**Calculated band gap and effective electron mass of crystals that contain tin**

The band gap and effective electron mass shown here for 7 crystals that contain tin come from PBE calculations run in SIESTA. The crystal structures were relaxed with PBEsol before these calculations. Unlike the other columns, the mean atomic mass is simply worked out from each formula.

```json
[
  {"crystal": "Si3SnO8", "structure": "C2/m", "band gap (eV)": 3.21, "electron mass (mₑ)": 0.38, "mean atomic mass (u)": 27.58},
  {"crystal": "SnSiO4", "structure": "C2/m", "band gap (eV)": 2.71, "electron mass (mₑ)": 0.60, "mean atomic mass (u)": 35.13},
  {"crystal": "MgSn2O5", "structure": "Cmcm", "band gap (eV)": 1.95, "electron mass (mₑ)": 0.27, "mean atomic mass (u)": 42.71},
  {"crystal": "SrCaSn2O6", "structure": "Fm-3m", "band gap (eV)": 1.40, "electron mass (mₑ)": 0.19, "mean atomic mass (u)": 46.11},
  {"crystal": "Si3GeSnC", "structure": "P1", "band gap (eV)": 0.31, "electron mass (mₑ)": 0.23, "mean atomic mass (u)": 47.93},
  {"crystal": "HfSn3O8", "structure": "R-3m", "band gap (eV)": 1.09, "electron mass (mₑ)": 0.22, "mean atomic mass (u)": 55.22},
  {"crystal": "BaSn2PbO6", "structure": "P4/mmm", "band gap (eV)": 0.88, "electron mass (mₑ)": 0.21, "mean atomic mass (u)": 67.79}
]
```

On the whole, a higher mean atomic mass goes along with a smaller effective electron mass in this table. HfSn3O8 and SrCaSn2O6 go against the trend. With 55.22 u against 46.11 u, HfSn3O8 has the higher mean atomic mass, yet its effective electron mass of 0.22 mₑ is larger than the 0.19 mₑ of SrCaSn2O6. The effective electron mass ranges from 0.19 mₑ for SrCaSn2O6 up to 0.60 mₑ for SnSiO4. The 3 crystals that contain silicon have a mean effective electron mass of 0.40 mₑ, the others one of 0.22 mₑ.